**Change in volume per atom, distance to the site's neighbours and substitution energy of zinc-doped crystals that contain nitrogen**

Below are 9 zinc-doped crystals that contain nitrogen with their change in volume per atom, distance to the site's neighbours and substitution energy. All values were calculated with PET-MAD-S 1.6 using UPET 0.3.1.

```
crystal    crystal structure                      defect  change in volume (%)  mean distance to neighbours (Å)  substitution energy (eV)
Al2GaN3               P6_3mc  Zn-doped, cell of 48 atoms                 0.268                           1.9917                      2.17
Al5Ga3N8                  Cm  Zn-doped, cell of 32 atoms                 0.401                           2.0001                      2.23
GaAlN2                  P3m1  Zn-doped, cell of 32 atoms                 0.978                           2.0072                      4.05
Al2Ga4PN5               P3m1  Zn-doped, cell of 48 atoms                 0.659                           2.0427                      2.89
GaIn3N4                P-43m  Zn-doped, cell of 32 atoms                -1.411                           2.0615                      1.04
ScAlGaN3                I4mm  Zn-doped, cell of 30 atoms                 0.241                           2.2039                      1.20
NbN                NiAs type  Zn-doped, cell of 36 atoms                -0.574                           2.2524                      2.45
YSc2InN4               I-4m2  Zn-doped, cell of 32 atoms                -1.126                           2.3522                      0.74
Ti2InN              P6_3/mmc  Zn-doped, cell of 32 atoms                -1.360                           3.0038                      0.04
```

The tendency is clear but not strict: a larger change in volume per atom usually means a smaller distance to the site's neighbours. An exception: Zn-doped GaAlN2, with change in volume per atom 0.978 %, has a distance to the site's neighbours of 2.0072 Å, while Zn-doped Al2GaN3, with change in volume per atom 0.268 %, has 1.9917 Å. So Zn-doped GaAlN2 has the larger change in volume per atom, but its distance to the site's neighbours is larger. For the 6 crystals that contain gallium, the mean distance to the site's neighbours is 2.0512 Å, against 2.5361 Å for the others. All defects here are neutral. Energies are given for atom exchange with the pure elements.